### Computed gap between filled and empty levels and maximum atomic spin moment for point defects in crystals that contain nitrogen

The table below lists 12 point defects in crystals that contain nitrogen with their gap between filled and empty levels and maximum atomic spin moment, all calculated with HSE06 in the unnamed plane-wave code. The crystal structures were relaxed with r2SCAN beforehand, and these calculations use those geometries.

| crystal | crystal structure | defect | gap between filled and empty levels (eV) | max. spin moment of an atom (μB) |
|---|---|---|---|---|
| Ag3SeNO3 | R3c | Ge-doped, cell of 32 atoms | 0.634 | 0.662 |
| Al3BN4 | Cmc2_1 | Cu interstitial, cell of 33 atoms | 0.817 | 0.060 |
| CN | Pnnm | As-doped, cell of 32 atoms | 1.698 | 0.172 |
| CuPN2 | I-42d | Fe-doped, cell of 32 atoms | 0.000 | 3.693 |
| Ge3N4 | P6_3/m | 5.56% Ag | 0.838 | 0.657 |
| Al2GaN3 | P3m1 | Mg-doped, cell of 48 atoms | 0.000 | 0.204 |
| Si5GeN8 | I-4 | 20% Al | 0.000 | 0.106 |
| Si2N2O | Cmc2_1 | V-doped, cell of 40 atoms | 2.996 | 0.802 |
| Al2GaInN4 | P-42m | In vacancy, cell of 63 atoms | 1.116 | 0.515 |
| Al2InN3 | Cm | far pair of C dopants, cell of 36 atoms | 0.972 | 0.403 |
| ZnGeN2 | Pna2_1 | Au-doped, cell of 32 atoms | 1.038 | 0.357 |
| Sc3Al2GaN6 | R3 | N vacancy (site 2 of 4), cell of 23 atoms | 0.899 | 0.068 |

There is no clear trend between the gap between filled and empty levels and the maximum atomic spin moment here.